Here are 6 crystals that contain magnesium, each with its entropy at 298 K, mean nearest-neighbour distance and Poisson's ratio as calculated by PBEsol. The calculations were run in VASP 6.6.1.

```json
[
  {"crystal": "CaMgGe (half-Heusler)", "entropy at 298 K (J/(K·mol of atoms))": 31.9, "mean nearest-neighbour distance (Å)": 2.91, "Poisson's ratio": 0.2182},
  {"crystal": "Mg5Se4S (Immm)", "entropy at 298 K (J/(K·mol of atoms))": 32.0, "mean nearest-neighbour distance (Å)": 2.67, "Poisson's ratio": 0.2219},
  {"crystal": "Mg3ZnO4 (Cm)", "entropy at 298 K (J/(K·mol of atoms))": 17.0, "mean nearest-neighbour distance (Å)": 2.01, "Poisson's ratio": 0.3450},
  {"crystal": "Mg3ZnSe4 (Cm)", "entropy at 298 K (J/(K·mol of atoms))": 34.5, "mean nearest-neighbour distance (Å)": 2.51, "Poisson's ratio": 0.3540},
  {"crystal": "Mg4TeSe3 (Cm)", "entropy at 298 K (J/(K·mol of atoms))": 35.0, "mean nearest-neighbour distance (Å)": 2.60, "Poisson's ratio": 0.3620},
  {"crystal": "Ca2MgC3N6 (C2/m)", "entropy at 298 K (J/(K·mol of atoms))": 16.7, "mean nearest-neighbour distance (Å)": 1.52, "Poisson's ratio": 0.3740}
]
```

No crystal here exceeds Ca2MgC3N6 in Poisson's ratio, which reaches 0.3740, and none falls below CaMgGe, at 0.2182. The mean nearest-neighbour distance and the Poisson's ratio are broadly linked in an inverse way, in that crystals with a larger mean nearest-neighbour distance mostly show a lower Poisson's ratio. The tendency does not hold everywhere. Compared with Mg3ZnO4, Mg4TeSe3 has a larger mean nearest-neighbour distance (2.60 Å against 2.01 Å) but a higher Poisson's ratio (0.3620 against 0.3450).